Maximum shift of a host atom and defect formation energy for a set of point defects in crystals that contain tellurium

Using PET-OMat-S in UPET, I worked out the maximum shift of a host atom and defect formation energy for 9 point defects in crystals that contain tellurium, and these calculated values make up the table below.

| crystal | crystal structure | defect | max. shift of a host atom (Å) | defect formation energy (eV) |
|---|---|---|---|---|
| ScTaGe2Te2 | P4mm | Te-on-Ge antisite, cell of 24 atoms | 0.1 | 0.703 |
| SnPbTe2 | P4/nmm | Pb vacancy, cell of 31 atoms | 0.2 | 1.143 |
| Cd4Hg2TeS5 | Cm | S vacancy (site 3 of 5), cell of 23 atoms | 1.7 | 1.346 |
| SnSb2Te4 | – | Sn vacancy, sheet, cell of 27 atoms | 0.4 | 0.806 |
| Ga2TeS2 | I4_1md | Li interstitial, cell of 31 atoms | 0.1 | -1.260 |
| Zn3Cd2Te4Se | R3m | Zn-on-Cd antisite (next to 3 Se and 1 Te), cell of 30 atoms | 0.2 | 0.029 |
| InBi2SbTe6 | – | Sb-on-Bi antisite (site 1 of 2), sheet, cell of 20 atoms | 0.1 | 0.210 |
| Rb2TeCl6 | Fm-3m | Cl vacancy, cell of 35 atoms | 0.3 | 2.030 |
| In2SnTe | I-42d | In vacancy, cell of 31 atoms | 0.8 | 1.256 |

Broadly speaking, the defect formation energy and the maximum shift of a host atom rise together, though there are some exceptions. One exception concerns the Te-on-Ge antisite in ScTaGe2Te2 and the Zn-on-Cd antisite in Zn3Cd2Te4Se. The defect formation energy is higher for the Te-on-Ge antisite in ScTaGe2Te2 (0.703 eV) than for the Zn-on-Cd antisite in Zn3Cd2Te4Se (0.029 eV), while the maximum shift of a host atom of the Te-on-Ge antisite in ScTaGe2Te2, at 0.1 Å, is smaller than that of the Zn-on-Cd antisite in Zn3Cd2Te4Se, at 0.2 Å. In these results the defects are neutral, and the energies correspond to atoms being exchanged with the pure elements.